## Computed maximum gap near the Fermi level and change in volume per atom of point defects in crystals that contain barium

For 9 point defects in crystals that contain barium, maximum gap near the Fermi level and change in volume per atom were calculated with PBE in VASP 6.6.1 and are tabulated below.

| crystal | crystal structure | defect | max. gap near the Fermi level (eV) | change in volume (%) |
|---|---|---|---|---|
| BaAg2SnSe4 | I222 | 25% Cd | 0.256 | 0.43 |
| BaMg2Bi2 | P-3m1 | K-doped, cell of 30 atoms | 0.498 | −0.12 |
| BaAlSiH | P3m1 | Ge-doped, +0.5% biaxial strain in the (0001) plane, cell of 36 atoms | 0.534 | 0.06 |
| BaSrLiReO6 | F-43m | W-doped, cell of 40 atoms | 1.813 | 0.54 |
| BaTiO3 | Amm2 | 8.33% Cl, +0.5% biaxial strain in the (001) plane | 1.901 | 2.65 |
| Ba2ZrSnO6 | P4/mmm | In-doped, cell of 40 atoms | 2.088 | 0.80 |
| Ba2I2O | Ibam | 25% Te | 2.261 | −0.23 |
| BaO2 | I4/mmm | Sr-doped, cell of 24 atoms | 2.391 | −1.70 |
| BaZrO3 | Cmmm | 16.7% In, +0.8% biaxial strain in the (110) plane | 3.545 | 0.53 |

Extremes of change in volume per atom: BaTiO3 with 8.33% Cl at 2.65 % and Sr-doped BaO2 at −1.70 %. Here the maximum gap near the Fermi level does not follow the change in volume per atom in any evident way. The change in volume per atom barely separates W-doped BaSrLiReO6 (0.54 %) from BaZrO3 with 16.7% In (0.53 %), whereas the maximum gap near the Fermi level does: 1.813 eV against 3.545 eV.